**Results for films with (10-10) faces: surface energy and mean nearest-neighbour distance**

We calculated surface energy and mean nearest-neighbour distance for 8 films with (10-10) faces. All values come from MACE-MPA-0 calculations carried out in MACE 0.3.16.

```json
[
  {"crystal": "NaSrAs(10-10)", "crystal structure": "P-62m", "film": "13.5 Å", "surface energy (J/m²)": 0.7, "mean nearest-neighbour distance (Å)": 3.03},
  {"crystal": "Na2Li4InSb(10-10)", "crystal structure": "R-3m", "film": "4.2 Å", "surface energy (J/m²)": 0.4, "mean nearest-neighbour distance (Å)": 2.85},
  {"crystal": "PtTe2(10-10)", "crystal structure": "CdI2 type", "film": "14.0 Å", "surface energy (J/m²)": 0.5, "mean nearest-neighbour distance (Å)": 2.68},
  {"crystal": "Mg3Te2Se(10-10)", "crystal structure": "P6_3mc", "film": "3.9 Å", "surface energy (J/m²)": 0.3, "mean nearest-neighbour distance (Å)": 2.62},
  {"crystal": "VPtSi(10-10)", "crystal structure": "P6_3/mmc", "film": "10.9 Å", "surface energy (J/m²)": 1.6, "mean nearest-neighbour distance (Å)": 2.42},
  {"crystal": "Ta2VC3(10-10)", "crystal structure": "P-3m1", "film": "8.1 Å", "surface energy (J/m²)": 2.7, "mean nearest-neighbour distance (Å)": 2.05},
  {"crystal": "HfTi2N3(10-10)", "crystal structure": "P-3m1", "film": "7.9 Å", "surface energy (J/m²)": 2.5, "mean nearest-neighbour distance (Å)": 2.04},
  {"crystal": "AlN(10-10)", "crystal structure": "wurtzite", "film": "10.8 Å", "surface energy (J/m²)": 2.0, "mean nearest-neighbour distance (Å)": 1.86}
]
```

Crystals with a higher surface energy tend to have a smaller mean nearest-neighbour distance, though not in every case. The comparison of NaSrAs(10-10) with Mg3Te2Se(10-10) runs against the tendency: the surface energy of NaSrAs(10-10) is higher (0.7 J/m² against 0.3 J/m²), whereas its mean nearest-neighbour distance is larger (3.03 Å against 2.62 Å).